## Density and longitudinal speed of sound of crystals that contain scandium

Calculations with AM05 in VASP provided the density and longitudinal speed of sound of the 7 crystals that contain scandium in the table.

```
crystal,structure,density (g/cm³),longitudinal speed of sound (km/s)
ScRu,CsCl type,7.63,5.508
ScIn3,Cu3Au type,7.30,3.735
ScN,rock salt,4.38,9.936
ScH2F,P4/mmm,1.80,6.796
ScPt3,Cu3Au type,17.03,4.693
ScGaCu2O4,P-3m1,5.36,6.356
ScGa3,Cu3Au type,6.36,4.789
```

With 9.936 km/s, the longitudinal speed of sound of ScN is the highest in the set. With 3.735 km/s, that of ScIn3 is the lowest. Crystals with a higher longitudinal speed of sound tend to have a lower density, although not without exception. Although the longitudinal speed of sound of ScRu (5.508 km/s) is higher than that of ScIn3 (3.735 km/s), the density of ScRu (7.63 g/cm³) is higher than that of ScIn3 (7.30 g/cm³).